Computed values of minimum direct gap, lattice parameter b, effective electron mass and mean nearest-neighbour distance for crystals of space group Pm that contain nitrogen

The table lists the minimum direct gap, lattice parameter b, effective electron mass and mean nearest-neighbour distance of 14 crystals of space group Pm that contain nitrogen, all calculated with LDA in CP2K.

```
crystal     minimum direct gap (eV)  b (Å)  electron mass (mₑ)  mean nearest-neighbour distance (Å)
Y2GaBN4                        1.79   3.25                 1.0                                1.809
Sc2GaAsN4                      1.26   3.14                 0.5                                1.929
YMgGaSnN4                      1.04   3.40                 0.2                                2.027
MgScGaSnN4                     1.44   3.34                 0.2                                1.998
AlGa4In3N8                     0.86   3.27                 0.1                                1.954
Al2GaInN4                      1.79   3.20                 0.2                                1.908
GaIn2BN4                       0.81   3.18                 0.2                                1.799
GaInB2N4                       0.78   2.74                 0.3                                1.611
Y2GaAsN4                       0.89   3.54                 2.6                                1.988
Al2GaBN4                       3.98   2.97                 0.4                                1.725
Sc2GaBN4                       1.75   3.01                 0.8                                1.779
Sc2GaInN4                      1.79   3.42                 0.2                                2.016
Y2GaInN4                       0.83   3.59                 0.1                                2.068
Si2GeSn3N8                     1.84   3.15                 0.3                                1.822
```

- Of the crystals in the table, Y2GaInN4 had the largest lattice parameter b, at 3.59 Å, and GaInB2N4 the smallest, at 2.74 Å.
- Crystals with a larger lattice parameter b mostly had a larger mean nearest-neighbour distance as well.
- One counterexample was Y2GaBN4, whose lattice parameter b of 3.25 Å was larger than that of Sc2GaAsN4, at 3.14 Å. Its mean nearest-neighbour distance, 1.809 Å, was nevertheless smaller than the 1.929 Å found for Sc2GaAsN4.
- A further exception was found for Y2GaAsN4 and YMgGaSnN4: Y2GaAsN4 had the larger lattice parameter b (3.54 Å against 3.40 Å), yet its mean nearest-neighbour distance was smaller than that of YMgGaSnN4 (1.988 Å against 2.027 Å).
- Of the crystals in the table, 5 contain boron. Their lattice parameter b averaged 3.03 Å, whereas the others averaged 3.34 Å.